Computed surface energy and mean nearest-neighbour distance for films with (11-20) faces that contain iron

Calculated values of surface energy and mean nearest-neighbour distance are given below for 10 films with (11-20) faces that contain iron. All calculations were performed with SevenNet-l3i5 in SevenNet.

| crystal | crystal structure | film | surface energy (J/m²) | mean nearest-neighbour distance (Å) |
|---|---|---|---|---|
| MgFeB4(11-20) | P6/mmm | 9.0 Å | 1.5 | 1.902 |
| FeCoSi4(11-20) | R-3m | 3.8 Å | 1.8 | 2.214 |
| Fe(11-20) | hcp | 3.6 Å | 2.0 | 2.273 |
| FePdSi4(11-20) | R-3m | 7.5 Å | 1.4 | 2.311 |
| FeNiCu(11-20) | P3m1 | 3.7 Å | 1.7 | 2.311 |
| Fe3Co2Ni(11-20) | P-3m1 | 4.0 Å | 1.8 | 2.331 |
| MnFeSeS(11-20) | R3m | 7.0 Å | 0.3 | 2.349 |
| FeNi(11-20) | R-3m | 7.6 Å | 1.9 | 2.391 |
| Fe2TeSe(11-20) | P-6m2 | 8.0 Å | 0.7 | 2.515 |
| FePt(11-20) | R-3m | 8.1 Å | 1.8 | 2.528 |

The mean nearest-neighbour distance and the surface energy do not appear to be related in any clear way here. For Fe2TeSe(11-20) and FePt(11-20), the values of mean nearest-neighbour distance lie close together (2.515 Å, 2.528 Å), whereas those of surface energy do not (0.7 J/m², 1.8 J/m²).